Calculations with PBE in VASP provided the formation energy, effective hole mass and band gap of 18 crystals of space group Amm2, which are listed in the table below. The mean atomic mass in the table is not a calculated result but follows directly from the chemical formula. As is usual for PBE, the calculated band gaps tend to be smaller than measured values.

| crystal | formation energy (eV/atom) | hole mass (mₑ) | mean atomic mass (u) | band gap (eV) |
|---|---|---|---|---|
| Ga4Tl4TeSe6S | -0.537 | 0.718 | 108 | 0.6 |
| Zr3HfSe8 | -1.069 | 0.272 | 90 | 0.4 |
| Cs2LiSbBr6 | -1.361 | 0.221 | 87 | 0.6 |
| Cs2Sn2Br3Cl3 | -1.405 | 0.165 | 85 | 1.1 |
| Zn3CdSe4 | -0.668 | 0.199 | 78 | 0.8 |
| CsLiTa2O6 | -2.517 | 1.691 | 60 | 2.8 |
| Al2GaIn5P8 | -0.340 | 0.191 | 59 | 1.0 |
| Ba2VSbO6 | -2.400 | 1.751 | 54 | 2.8 |
| SiSn3C4 | 0.598 | 0.276 | 54 | 0.9 |
| KScHf2O6 | -3.137 | 1.819 | 54 | 3.4 |
| MgZnCd2O4 | -1.498 | 0.391 | 47 | 0.6 |
| Mg3ZnTeS3 | -1.120 | 0.357 | 45 | 1.6 |
| NaLaZr2O6 | -3.182 | 1.528 | 44 | 3.5 |
| KScSn2O6 | -1.931 | 1.629 | 42 | 0.9 |
| KLuTi2O6 | -2.991 | 1.536 | 41 | 2.4 |
| Be3HgO4 | -1.844 | 1.080 | 36 | 1.2 |
| ZrSiGe2O6 | -2.151 | 0.968 | 36 | 2.7 |
| ZnBe3O4 | -2.307 | 1.341 | 20 | 3.5 |

Of all entries, KScHf2O6 shows the largest effective hole mass and Cs2Sn2Br3Cl3 the smallest, with values of 1.819 mₑ and 0.165 mₑ. A crystal with a larger effective hole mass usually has a lower formation energy, with some exceptions.

One counterexample is Ga4Tl4TeSe6S, whose effective hole mass of 0.718 mₑ is larger than that of Cs2Sn2Br3Cl3 (0.165 mₑ). Its formation energy of -0.537 eV/atom is nevertheless higher than the -1.405 eV/atom found for Cs2Sn2Br3Cl3. The 10 crystals that contain oxygen have a mean effective hole mass of 1.373 mₑ, while the others average 0.300 mₑ. Although the effective hole mass of Zr3HfSe8 (0.272 mₑ) is close to that of SiSn3C4 (0.276 mₑ), their formation energy differs clearly: -1.069 eV/atom against 0.598 eV/atom.